**Crystals of 5 elements: minimum direct gaps**

Calculations with LDA, run in CP2K 2026.2, supply the minimum direct gaps of the 7 crystals of 5 elements in the table. The structures we use had previously been relaxed with a different method, PBE. The mean atomic mass in the table follows from the formula and not from the calculations.

```json
[
  {"crystal": "Cs2SnPbICl5", "structure": "Pmmm", "mean atomic mass (u)": 90, "minimum direct gap (eV)": 1.0},
  {"crystal": "Mg2Zn3SnSe3S3", "structure": "P31m", "mean atomic mass (u)": 58, "minimum direct gap (eV)": 1.1},
  {"crystal": "CaLaTlMoO6", "structure": "F-43m", "mean atomic mass (u)": 58, "minimum direct gap (eV)": 2.0},
  {"crystal": "LaMgTlMoO6", "structure": "F-43m", "mean atomic mass (u)": 56, "minimum direct gap (eV)": 1.8},
  {"crystal": "Sc2AlIn2BN6", "structure": "Cm", "mean atomic mass (u)": 37, "minimum direct gap (eV)": 1.4},
  {"crystal": "ScAlGaInO6", "structure": "R3", "mean atomic mass (u)": 35, "minimum direct gap (eV)": 2.8},
  {"crystal": "NaZnP2HO7", "structure": "P-1", "mean atomic mass (u)": 22, "minimum direct gap (eV)": 4.3}
]
```

As a rule, the crystals with the larger minimum direct gap show the lower mean atomic mass. One exception involves CaLaTlMoO6 and Sc2AlIn2BN6. Although CaLaTlMoO6 has the larger minimum direct gap, with 2.0 eV against 1.4 eV, its mean atomic mass of 58 u is higher than that of Sc2AlIn2BN6, 37 u. Of the crystals in the table, 4 contain oxygen. Their mean minimum direct gap is 2.7 eV, against 1.2 eV for the remainder.

Calculations of this kind do not show whether all of these crystals can be made, and some of them exist only on paper.